# Crystals of space group Fd-3m and their calculated band gaps

For 9 crystals of space group Fd-3m we calculated the band gaps with HSE06@PBE, using GPAW 26.7.0, and the results are collected in the table below. Each structure was first relaxed with LDA, and these calculations started from the result. The mean atomic mass needs no calculation, as it follows from the formula alone.

```
crystal  mean atomic mass (u)  band gap (eV)
MgZnO2                     30          4.869
Si3N4                      20          4.829
NaLi3S2                    18          4.404
Ge3N4                      39          3.421
K3NaS2                     34          2.832
NaAg3S2                    68          2.100
Hf3N4                      84          1.967
Zr3N4                      47          1.713
NaAu3S2                   113          0.892
```

Of all the crystals listed, MgZnO2 has the largest band gap (4.869 eV) and NaAu3S2 the smallest (0.892 eV). There is a general tendency for the mean atomic mass to be lower where the band gap is larger. A counterexample is MgZnO2, whose band gap (4.869 eV) is larger than that of NaLi3S2 (4.404 eV) but whose mean atomic mass (30 u) is higher than the value for NaLi3S2 (18 u).